For 7 crystals of space group Pm-3m that contain carbon, I calculated the mean nearest-neighbour distance, density of states near the Fermi level and density with WC, using Quantum ESPRESSO. The values are collected below. The mean atomic mass follows from the formula alone and was not calculated.

```
crystal,mean nearest-neighbour distance (Å),mean atomic mass (u),DOS within 0.2 eV of the Fermi level (states/eV per atom),density (g/cm³)
Ti3AlC,2.24,36.52,0.588,4.258
Sc3PbC,2.44,70.82,0.501,6.406
Sc3SnC,2.43,53.12,0.487,4.887
TaNb3C4,2.23,63.46,0.358,9.513
Ti3TaC4,2.17,46.57,0.224,7.551
Zr3TaC4,2.31,62.83,0.215,8.489
Hf3TaC4,2.29,95.56,0.194,13.299
```

As a rule, though not without exceptions, a higher density of states near the Fermi level goes together with a lower density in this table. Compare Sc3PbC with Sc3SnC. The density of states near the Fermi level is 0.501 states/eV per atom for Sc3PbC and 0.487 states/eV per atom for Sc3SnC, so it is higher for Sc3PbC, yet the density of Sc3PbC, 6.406 g/cm³, is higher than the 4.887 g/cm³ of Sc3SnC. For Ti3TaC4 0.224 states/eV per atom, Zr3TaC4 0.215 states/eV per atom, Hf3TaC4 0.194 states/eV per atom, with one element exchanged down the periodic table, the density of states near the Fermi level decreases monotonically.